A comparison of mean nearest-neighbour distance and elastic constant C12 among crystals of space group I4/m

The mean nearest-neighbour distance and elastic constant C12 shown below for 6 crystals of space group I4/m were calculated with PET-OMat-S, with every run done in UPET.

```
crystal,mean nearest-neighbour distance (Å),C12 (GPa)
CrPt4,2.74,147
CrNi4,2.46,135
CrPd4,2.75,93
Ba2CuTeSe6,2.73,69
Sr2CoIrO6,2.09,61
HfO2,1.99,-24
```

In this set, a larger mean nearest-neighbour distance generally comes with a higher elastic constant C12, although the relation is not strict. CrPd4 goes against the trend when set beside CrPt4. Its mean nearest-neighbour distance is larger, 2.75 Å against 2.74 Å, while its elastic constant C12 is lower, 93 GPa against 147 GPa.

CrPt4 has the highest elastic constant C12 in the set, at 147 GPa, while the lowest elastic constant C12 belongs to HfO2, at −24 GPa. In CrNi4 135 GPa, CrPd4 93 GPa, CrPt4 147 GPa, only one element changes down a group, yet the elastic constant C12 neither rises nor falls throughout. Mean elastic constant C12: 125 GPa for the 3 crystals that contain chromium, 35 GPa for all others.